Films with (11-20) faces: minimum direct gap, electron affinity and mean nearest-neighbour distance

The table lists minimum direct gap, electron affinity and mean nearest-neighbour distance for 14 films with (11-20) faces. All values were calculated with PBEsol in Quantum ESPRESSO 7.5.

| crystal | crystal structure | film | minimum direct gap (eV) | electron affinity (eV) | mean nearest-neighbour distance (Å) |
|---|---|---|---|---|---|
| CsKBr2(11-20) | P-3m1 | 7.1 Å | 3.905 | 1.55 | 3.223 |
| MgCd4Te2Se3(11-20) | R3m | 6.6 Å | 1.604 | 3.91 | 2.620 |
| Zn2Cd3Se2S3(11-20) | R3m | 4.1 Å | 2.171 | 3.73 | 2.356 |
| CaScTlN2(11-20) | R3m | 6.8 Å | 1.386 | 2.38 | 2.141 |
| CdO(11-20) | wurtzite | 5.5 Å | 0.880 | 4.96 | 2.125 |
| Sc2O3(11-20) | R3m | 6.8 Å | 3.220 | 2.06 | 1.981 |
| YAlN2(11-20) | P3m1 | 5.2 Å | 1.413 | 2.41 | 1.972 |
| ZnHgO2(11-20) | P3m1 | 10.0 Å | 0.687 | 5.47 | 1.954 |
| InGaZnO4(11-20) | R3m | 6.6 Å | 1.722 | 4.77 | 1.936 |
| TiSiC2(11-20) | P3m1 | 4.9 Å | 0.546 | 3.87 | 1.867 |
| GaAlN2(11-20) | – | 8 Å, Ga at the surface | 2.152 | 3.61 | 1.861 |
| MgSiN2(11-20) | R3m | 4.6 Å | 1.420 | 3.78 | 1.761 |
| MgO2(11-20) | R-3m | 4.8 Å | 2.083 | 2.23 | 1.652 |
| GaBN2(11-20) | R3m | 5.8 Å | 2.350 | 3.29 | 1.560 |

The mean nearest-neighbour distance spans from 1.560 Å for GaBN2(11-20) to 3.223 Å for CsKBr2(11-20). In this set, the mean nearest-neighbour distance does not follow the minimum direct gap in any clear way.